For 8 crystals that contain magnesium, the Young's modulus, elastic constant C12 and Debye temperature given below were obtained from EAM calculations performed with LAMMPS.

```
crystal     structure  Young's modulus (GPa)  C12 (GPa)  elastic Debye temperature (K)
MgAu3      Cu3Au type                   77.1        121                          178.4
Mg3Ag13          P4mm                   62.0         83                          208.1
MgZr3      Cu3Au type                   89.8         96                          290.1
MgPd2Pt5       I4/mmm                  151.2        220                          246.0
MgAg3      Cu3Au type                   58.4         78                          208.4
MgZr2Ti        P4/mmm                   88.9         54                          310.4
Mg7Ti           Fm-3m                   53.8         40                          374.6
MgAg2     cubic Laves                   73.6         65                          249.2
```

The Debye temperature is highest for Mg7Ti (374.6 K) and lowest for MgAu3 (178.4 K). The Debye temperature tends to be lower where the elastic constant C12 is higher, although the trend is not strict. Not all crystals follow this pattern. The elastic constant C12 is higher for MgZr3 (96 GPa) than for MgAg3 (78 GPa), whereas the Debye temperature of MgZr3 (290.1 K) is higher than that of MgAg3 (208.4 K). MgPd2Pt5 and Mg3Ag13 likewise do not follow the tendency. With 220 GPa, the elastic constant C12 of MgPd2Pt5 is higher than the 83 GPa of Mg3Ag13, but its Debye temperature (246.0 K) is higher than that of Mg3Ag13 (208.1 K). Separating the 3 crystals that contain silver from the others gives mean values of the Debye temperature of 221.9 K and 279.9 K, respectively.